**Mean nearest-neighbour distance, density and formation energy, calculated for crystals that contain arsenic**

Using SevenNet-l3i5+D3(BJ) in SevenNet, the mean nearest-neighbour distance, density and formation energy were calculated for 8 crystals that contain arsenic, and the results are tabulated below. The mean atomic mass column follows directly from each formula and was not calculated.

```
crystal   structure  mean nearest-neighbour distance (Å)  mean atomic mass (u)  density (g/cm³)  formation energy (eV/atom)
Al2AsPO8       P222                               1.6818                  24.0             2.71                     -1.9867
SbAsP2           P1                               2.4260                  64.7             5.13                      0.0307
AlInAsP          Cc                               2.4370                  61.9             4.27                     -0.3616
In2SbAs       P-4m2                               2.7250                 106.6             5.58                     -0.0939
CdAs2O6       P-31m                               1.9106                  39.8             5.83                     -1.3108
Al2GaAs3       Imm2                               2.4580                  58.1             4.21                     -0.3988
GaAlAs2          P1                               2.4575                  61.6             4.46                     -0.3779
HgAs2O6       P-31m                               1.9201                  49.6             6.99                     -1.0852
```

As a tendency, a higher formation energy goes with a higher mean atomic mass. Compare SbAsP2 with In2SbAs: the formation energy is 0.0307 eV/atom against -0.0939 eV/atom, so higher for SbAsP2, while the mean atomic mass of SbAsP2 is lower, 64.7 u against 106.6 u.